Results for crystals of three elements: calculated bulk modulus, shear modulus and density

The 9 crystals of three elements considered here were each calculated with PET-MAD-S 1.6, using UPET, and their bulk modulus, shear modulus and density are collected in the table.

| crystal | structure | bulk modulus (GPa) | shear modulus (GPa) | density (g/cm³) |
|---|---|---|---|---|
| Al5Sb2As3 | Cm | 59.9 | 35 | 3.94 |
| ScZrH4 | R-3m | 89.2 | 63 | 4.22 |
| SrMg2P2 | P-3m1 | 53.8 | 44 | 2.83 |
| Ca4Te3Se | Pm-3m | 41.6 | 28 | 4.16 |
| CsNaCl2 | Cmcm | 19.9 | 10 | 3.07 |
| CsHgCl3 | cubic perovskite | 31.4 | 14 | 4.83 |
| Y2PF3 | Cmmm | 63.7 | 27 | 3.06 |
| Sc3AlN4 | Pm-3m | 213.9 | 173 | 4.24 |
| LiGaSe2 | I-42d | 37.6 | 18 | 4.16 |

Of all entries, Sc3AlN4 has the highest shear modulus and CsNaCl2 the lowest shear modulus, at 173 GPa and 10 GPa respectively. In the majority of cases, the crystals of higher bulk modulus are also those of higher shear modulus. One departure from the trend concerns Y2PF3 and SrMg2P2. With 63.7 GPa against 53.8 GPa, Y2PF3 has the higher bulk modulus, but its shear modulus (27 GPa) is lower than that of SrMg2P2 (44 GPa).